Crystals that contain magnesium: calculated bulk modulus, formation energy and minimum optical phonon frequency

We consider 12 crystals that contain magnesium. Their bulk modulus, formation energy and minimum optical phonon frequency were calculated at the PBE level with VASP and are listed in the table.

\begin{tabular}{lrrrr}
\hline
crystal & structure & bulk modulus (GPa) & formation energy (eV/atom) & min. optical phonon at Γ (cm⁻¹) \\
\hline
RbMgF3 & cubic perovskite & 64.6 & -3.25 & 140.26 \\
MgSi2SnO7 & C2 & 148.1 & -2.48 & 106.58 \\
Mg5Se3S2 & I-4m2 & 49.3 & -1.31 & 56.69 \\
Mg4TeSe2S & P3m1 & 43.5 & -1.18 & 35.96 \\
MgZn6CdS8 & P-42m & 65.7 & -0.85 & 65.60 \\
MgCd2Te2S & Imm2 & 40.0 & -0.68 & 32.53 \\
Mg2ZnCdTe4 & Pm & 36.2 & -0.66 & 34.74 \\
MgCd2Te3 & I-4m2 & 34.9 & -0.59 & 37.69 \\
MgHgTe2 & P6\_3mc & 33.9 & -0.51 & 17.87 \\
Mg3ZnN & Pm-3m & 71.2 & -0.33 & 139.00 \\
MgFeCo2 & Heusler & 138.7 & 0.06 & 188.03 \\
Mg2MnIn & Heusler & 47.8 & 0.15 & 99.32 \\
\hline
\end{tabular}

A higher minimum optical phonon frequency is mostly accompanied by a higher bulk modulus in this set, though not in every case. RbMgF3 runs against this trend. Its minimum optical phonon frequency is higher than that of MgSi2SnO7 (140.26 cm⁻¹ against 106.58 cm⁻¹), yet its bulk modulus is lower (64.6 GPa against 148.1 GPa). A further exception is found for MgCd2Te3 and MgCd2Te2S: MgCd2Te3 has the higher minimum optical phonon frequency (37.69 cm⁻¹ against 32.53 cm⁻¹), yet its bulk modulus of 34.9 GPa is lower than the value of 40.0 GPa for MgCd2Te2S. The minimum optical phonon frequency ranges from 17.87 cm⁻¹ for MgHgTe2 to 188.03 cm⁻¹ for MgFeCo2.